Below are longitudinal speed of sound, Debye temperature and formation energy for 13 crystals that contain silicon. The values were computed with MACE-MPA-0, using MACE 0.3.16.

| crystal | longitudinal speed of sound (km/s) | elastic Debye temperature (K) | formation energy (eV/atom) |
|---|---|---|---|
| GdScSi4 (I-4m2) | 4.87 | 274 | −0.47 |
| BaZrAl4Si2Ge2 (P2/m) | 5.12 | 325 | −0.21 |
| In4SiO8 (C2/m) | 5.09 | 366 | −1.83 |
| Nb7NiSi8 (Pm) | 6.28 | 412 | −0.51 |
| ZrHfNi4Si4 (Cmmm) | 5.96 | 452 | −0.80 |
| TiTaSi2 (P2_1/m) | 6.13 | 467 | −0.63 |
| Nb3Co3Si2Ge (P-6) | 6.51 | 481 | −0.57 |
| V3MoSi2 (Fmm2) | 6.87 | 505 | −0.41 |
| WSiGe (Fmm2) | 6.32 | 513 | −0.13 |
| ZrCo6Si3Ge3 (P-6m2) | 6.58 | 519 | −0.48 |
| ScInSi2O7 (C2) | 7.63 | 578 | −2.86 |
| Cr2WMoSi8 (P-1) | 8.30 | 704 | −0.35 |
| SiGeO4 (I-4m2) | 8.31 | 738 | −2.20 |

No clear connection between Debye temperature and formation energy is apparent here.